# Point defects in crystals that contain bismuth: maximum shift of a host atom and defect formation energy

The maximum shift of a host atom and defect formation energy shown here for 13 point defects in crystals that contain bismuth were not measured but calculated, with MACE-MPA-0 as implemented in MACE 0.3.16.

```json
[
  {"crystal": "BiSbTe3", "crystal structure": "–", "defect": "Bi vacancy, sheet, cell of 19 atoms", "max. shift of a host atom (Å)": 1.73, "defect formation energy (eV)": 1.8},
  {"crystal": "KBi2", "crystal structure": "cubic Laves", "defect": "Bi interstitial, cell of 25 atoms", "max. shift of a host atom (Å)": 1.03, "defect formation energy (eV)": 1.0},
  {"crystal": "Bi2Se", "crystal structure": "P-3m1", "defect": "Bi vacancy (site 2 of 4), cell of 35 atoms", "max. shift of a host atom (Å)": 0.90, "defect formation energy (eV)": 1.3},
  {"crystal": "YbMg2Bi2", "crystal structure": "P-3m1", "defect": "O interstitial, −1.2% biaxial strain in the (0001) plane, cell of 31 atoms", "max. shift of a host atom (Å)": 0.77, "defect formation energy (eV)": -2.9},
  {"crystal": "BaSrBiCl", "crystal structure": "P4/mmm", "defect": "H interstitial, cell of 33 atoms", "max. shift of a host atom (Å)": 0.53, "defect formation energy (eV)": 0.0},
  {"crystal": "LiMgBi", "crystal structure": "half-Heusler", "defect": "Bi vacancy, cell of 23 atoms", "max. shift of a host atom (Å)": 0.44, "defect formation energy (eV)": 2.5},
  {"crystal": "KMgBi", "crystal structure": "P4/nmm", "defect": "O interstitial, cell of 25 atoms", "max. shift of a host atom (Å)": 0.38, "defect formation energy (eV)": -2.7},
  {"crystal": "Au4PbBi", "crystal structure": "F-43m", "defect": "Pb vacancy, cell of 23 atoms", "max. shift of a host atom (Å)": 0.18, "defect formation energy (eV)": 0.7},
  {"crystal": "InBiBr6", "crystal structure": "–", "defect": "Bi-on-In antisite, sheet, cell of 32 atoms", "max. shift of a host atom (Å)": 0.17, "defect formation energy (eV)": 0.2},
  {"crystal": "LaAl2BiO6", "crystal structure": "I-42m", "defect": "La vacancy, cell of 39 atoms", "max. shift of a host atom (Å)": 0.16, "defect formation energy (eV)": 10.5},
  {"crystal": "PtBi2", "crystal structure": "P31m", "defect": "Bi vacancy (site 1 of 3), cell of 26 atoms", "max. shift of a host atom (Å)": 0.12, "defect formation energy (eV)": 0.8},
  {"crystal": "Al2BiAs", "crystal structure": "P3m1", "defect": "As-on-Al antisite (next to 1 As and 3 Bi), cell of 36 atoms", "max. shift of a host atom (Å)": 0.09, "defect formation energy (eV)": 0.9},
  {"crystal": "In3Bi2Sb", "crystal structure": "P3m1", "defect": "Bi-on-Sb antisite, cell of 24 atoms", "max. shift of a host atom (Å)": 0.08, "defect formation energy (eV)": 0.3}
]
```

Among these crystals, the O interstitial in YbMg2Bi2 had the lowest defect formation energy (−2.9 eV) and the La vacancy in LaAl2BiO6 the highest (10.5 eV). The values in the table gave no indication that the maximum shift of a host atom depended on the defect formation energy in a systematic way.

Only neutral defects were considered, and the pure elements served as the reservoir for exchanged atoms.